# Values of formation energy, shear modulus and bulk modulus obtained for crystals that contain silicon

For 6 crystals that contain silicon, the formation energy, shear modulus and bulk modulus were calculated with vdW-DF-cx using SIESTA, and the results are given in the following table.

| crystal | structure | formation energy (eV/atom) | shear modulus (GPa) | bulk modulus (GPa) |
|---|---|---|---|---|
| Si3N4 | Fd-3m | -1.30 | 247.88 | 282.9 |
| Mg2Si | antifluorite | -0.16 | 46.27 | 58.6 |
| SiC | P6_3mc | -0.25 | 188.03 | 218.4 |
| SiC | wurtzite | -0.24 | 187.29 | 219.7 |
| SiC | zinc blende | -0.25 | 186.63 | 216.9 |
| SiGe | zinc blende | 0.03 | 54.79 | 74.5 |

A lower shear modulus was usually found in the crystals whose formation energy was higher. Compared with SiC (zinc blende), SiC (wurtzite) had a higher formation energy, -0.24 eV/atom against -0.25 eV/atom, and yet a higher shear modulus, 187.29 GPa against 186.63 GPa, contrary to the tendency. No crystal in the table exceeded SiGe in formation energy (0.03 eV/atom), and none fell below Si3N4 (-1.30 eV/atom).